Table of elastic constant C33, shear modulus and lattice parameter a for crystals of space group P-42m that contain nitrogen

The table covers 6 crystals of space group P-42m that contain nitrogen. Each row gives the elastic constant C33, shear modulus and lattice parameter a as calculated with MACE-MPA-0 in MACE.

| crystal | C33 (GPa) | shear modulus (GPa) | a (Å) |
|---|---|---|---|
| ScIn6BN8 | 170 | 48.66 | 4.830 |
| AlIn6BN8 | 182 | 57.62 | 4.757 |
| AlGaIn2N4 | 182 | 63.23 | 4.704 |
| Sc2Ga5InN8 | 177 | 59.66 | 4.682 |
| ScAl2GaN4 | 261 | 84.43 | 4.535 |
| AlGaB2N4 | 385 | 137.24 | 4.003 |

The extremes of the lattice parameter a are ScIn6BN8 at 4.830 Å and AlGaB2N4 at 4.003 Å. There is a tendency for the shear modulus to be lower where the lattice parameter a is larger. An exception to this is AlGaIn2N4 compared with Sc2Ga5InN8. Its lattice parameter a is larger (4.704 Å against 4.682 Å), and still its shear modulus (63.23 GPa) is higher than that of Sc2Ga5InN8 (59.66 GPa).